Below are 9 crystals that contain silicon with their volume per atom and density. All values were calculated with PBE in VASP 6.6.1.

| crystal | structure | volume per atom (Å³) | density (g/cm³) |
|---|---|---|---|
| TaVSi4 | F222 | 13.877 | 6.9 |
| NbSiC2 | Cm | 11.899 | 5.1 |
| Pt8Si7Ge | Pm | 15.566 | 12.2 |
| Ru2SiGe | Pmn2_1 | 14.336 | 8.8 |
| Sr2Si | Pnma | 33.527 | 3.4 |
| CrCo2Si | Heusler | 11.163 | 7.4 |
| Si9Ge | I-4m2 | 20.720 | 2.6 |
| TiIr6SiGe5 | P-6m2 | 15.823 | 12.9 |
| ZrHfSiGeO8 | I-4m2 | 11.531 | 6.0 |

Sr2Si has the largest volume per atom in the table, at 33.527 Å³, and CrCo2Si the smallest, at 11.163 Å³. The volume per atom and the density seem to vary quite independently of each other in these crystals. Remember that density equals mean atomic mass divided by volume per atom. In units of u and Å³, the quotient times 1.6605 is the density in g/cm³.